The following table summarises the Poisson's ratio, density of states near the Fermi level, elastic constant C33 and basal-plane Drude plasma energy obtained so far for 8 crystals that contain molybdenum. Every value comes from a calculation with PBEsol, run in VASP.

```
crystal   structure  Poisson's ratio  DOS within 0.2 eV of the Fermi level (states/eV per atom)  C33 (GPa)  basal-plane Drude plasma energy (eV)
TaNbMo2      P4/mmm             0.33                                                        0.6        416                                  8.12
TaMoN           R3m             0.37                                                        0.6        464                                  4.82
Cu2Mo        P6/mmm             0.31                                                        0.9        452                                  4.49
TaWMoP3        P3m1             0.25                                                        0.4        486                                  4.23
Pt4Mo          I4/m             0.31                                                        0.9        435                                  4.03
Ti3Cu2Mo      P-3m1             0.38                                                        1.1        268                                  3.79
Mo2Si3Ge       P4mm             0.17                                                        0.1        472                                  2.13
TiTaMoP3       P3m1             0.25                                                        0.4        392                                  1.74
```

The Poisson's ratio ranges from 0.17 for Mo2Si3Ge up to 0.38 for Ti3Cu2Mo. There is a general tendency for the Poisson's ratio to be higher where the density of states near the Fermi level is higher, even if not every crystal follows it. The comparison between Cu2Mo and TaMoN runs the other way. Although the density of states near the Fermi level of Cu2Mo is higher, at 0.9 states/eV per atom against 0.6 states/eV per atom, its Poisson's ratio is lower, at 0.31 against 0.37.